### Results for crystals that contain zinc: band gaps

This table gives computed band gaps for 10 crystals that contain zinc. The calculations used MS2 as implemented in GPAW. Before computing these properties, we relaxed each structure with LDA. Unlike the other columns, the mean atomic mass comes from the formula.

```
crystal               mean atomic mass (u)  band gap (eV)
Li6Zn2Pt6GeSn (Fmm2)                 95.89          0.000
Li6Zn2Ir6GeSn (Fmm2)                 94.82          0.000
ZnAlBiS4 (I-4)                       61.37          1.241
ZnSe (zinc blende)                   72.18          1.841
Zn4Se3S (P-43m)                      66.31          1.983
Zn2SeS (R3m)                         60.45          1.997
Zn2SeS (P-4m2)                       60.45          2.132
Zn4SeS3 (P-43m)                      54.58          2.366
ZnS (zinc blende)                    48.72          2.712
ZnAlGaS4 (I-4)                       41.48          3.450
```

The 7 crystals that contain sulfur have a mean band gap of 2.269 eV. The remaining crystals average 0.614 eV. A larger band gap usually goes with a lower mean atomic mass in this set. The trend does not hold for ZnSe and ZnAlBiS4. ZnSe has a band gap of 1.841 eV, which is larger than the 1.241 eV of ZnAlBiS4. Its mean atomic mass of 72.18 u is still higher than the 61.37 u of ZnAlBiS4.